The following table reports the distance to the site's neighbours, change in volume per atom and substitution energy of 19 point defects in crystals that contain sulfur. All values were computed at the MACE-MPA-0 level with MACE 0.3.16.

| crystal | crystal structure | defect | mean distance to neighbours (Å) | change in volume (%) | substitution energy (eV) |
|---|---|---|---|---|---|
| Ga2S3 | Cc | Cl-doped, cell of 30 atoms | 2.3928 | -0.30 | -0.670 |
| ZnCo2S4 | spinel | Li-doped, cell of 28 atoms | 2.3747 | 0.15 | -0.549 |
| Zn2CdSeS2 | Imm2 | Cl-doped, cell of 30 atoms | 2.6768 | -0.40 | -0.192 |
| CuAsS | Pnma | P-doped, cell of 48 atoms | 2.3213 | -0.71 | -0.011 |
| Ag3AsS4 | Pmn2_1 | Te-doped, cell of 32 atoms | 2.7158 | 2.09 | 0.343 |
| ZnCd3Te2S2 | Cmm2 | Cu-doped, cell of 32 atoms | 2.4888 | -0.28 | 0.968 |
| NiS2 | Pa-3 | Sn-doped, cell of 24 atoms | 2.6562 | 6.39 | 1.305 |
| CdS | zinc blende | P-doped, cell of 32 atoms | 2.4935 | 0.40 | 1.371 |
| BeCd5Se3S3 | P3m1 | P-doped, cell of 48 atoms | 2.4844 | 0.29 | 1.378 |
| Zr2S | CdI2 type | Cl-doped, cell of 27 atoms | 2.6680 | 0.48 | 1.407 |
| NbSnS2 | P6_3/mmc | N-doped, cell of 32 atoms | 2.1691 | -1.53 | 1.633 |
| Cu2ZnSnS4 | I-4 | Bi-doped, cell of 40 atoms | 2.7186 | 3.83 | 1.762 |
| LiScS2 | R-3m | P-doped, cell of 28 atoms | 2.5887 | 0.62 | 2.331 |
| ZnGa2S4 | I-4 | N-doped, cell of 35 atoms | 1.9078 | -1.85 | 2.393 |
| Hf2S | P6_3/mmc | C-doped, cell of 24 atoms | 2.4473 | -2.10 | 2.556 |
| CsLaS2 | R-3m | Sb-doped, cell of 28 atoms | 3.2155 | 2.35 | 3.067 |
| OsS2 | Pa-3 | N-doped, cell of 48 atoms | 2.2337 | -0.95 | 3.073 |
| PtS | P4_2/mmc | N-doped, +1.5% biaxial strain in the (001) plane, cell of 32 atoms | 2.1486 | -1.35 | 3.096 |
| ScTlS2 | P6_3/mmc | Cd-doped, +1% biaxial strain in the (0001) plane, cell of 32 atoms | 2.6993 | 0.39 | 4.105 |

The largest distance to the site's neighbours in the table is that of Sb-doped CsLaS2, at 3.2155 Å, whereas N-doped ZnGa2S4, at 1.9078 Å, has the smallest. The change in volume per atom tends to be larger where the distance to the site's neighbours is larger, although the trend is not strict. An exception is Cl-doped Zn2CdSeS2: its distance to the site's neighbours (2.6768 Å) is larger than that of P-doped CdS (2.4935 Å), yet its change in volume per atom (-0.40 %) is smaller than that of P-doped CdS (0.40 %). A similar distance to the site's neighbours does not imply a similar change in volume per atom, as Sn-doped NiS2 (2.6562 Å, 6.39 %) and Cl-doped Zr2S (2.6680 Å, 0.48 %) show.

All defects are neutral, and their energies refer to the exchange of atoms with the pure elements.